What follows is a table of effective electron mass and effective hole mass for 20 crystals that contain aluminium, computed with r2SCAN in VASP.

```
crystal         structure  electron mass (mₑ)  hole mass (mₑ)
LaAlO3               P3m1               0.601            8.20
Al3InO6                Cm               0.363            2.97
LaYAl2O6            P-3m1               0.412            1.77
ScAl2InO6           P-3m1               0.463            1.59
AlGa2InO6              Cm               0.270            1.52
YAlO3                P3m1               0.414            1.33
Sc3Al3Ga2B4N12         P3               0.689            1.17
Sc2AlGaAs4           Amm2               0.406            0.82
YScAlInN4              Cm               0.455            0.68
GaAlN2               C2/m               0.333            0.64
Y2Sc3Al2InN8         Pmm2               0.354            0.44
Sc6Al3GaN10          Amm2               0.269            0.34
Al2InP3              P3m1               0.349            0.33
Al4B3As6N             R3m               0.243            0.30
Al5Ga3As8              Cm               0.119            0.20
AlGa7In4As6P6          P1               0.105            0.20
Al2Ga3As5           I-4m2               0.098            0.18
Al2In3As5              Cm               0.066            0.15
AlGa2SbAs2             Cm               0.072            0.15
AlIn2Sb3            I-4m2               0.040            0.09
```

The effective hole mass ranges from 0.09 mₑ for AlIn2Sb3 up to 8.20 mₑ for LaAlO3. On the whole, the effective hole mass goes up with the effective electron mass: where the effective electron mass is larger, the effective hole mass is mostly larger too. An example that does not fit is Sc3Al3Ga2B4N12, whose effective electron mass of 0.689 mₑ is larger than the 0.363 mₑ of Al3InO6, while its effective hole mass, at 1.17 mₑ, is smaller than the 2.97 mₑ of Al3InO6. If you separate out the 6 crystals that contain oxygen, their mean effective hole mass is 2.90 mₑ, compared with 0.41 mₑ for the rest.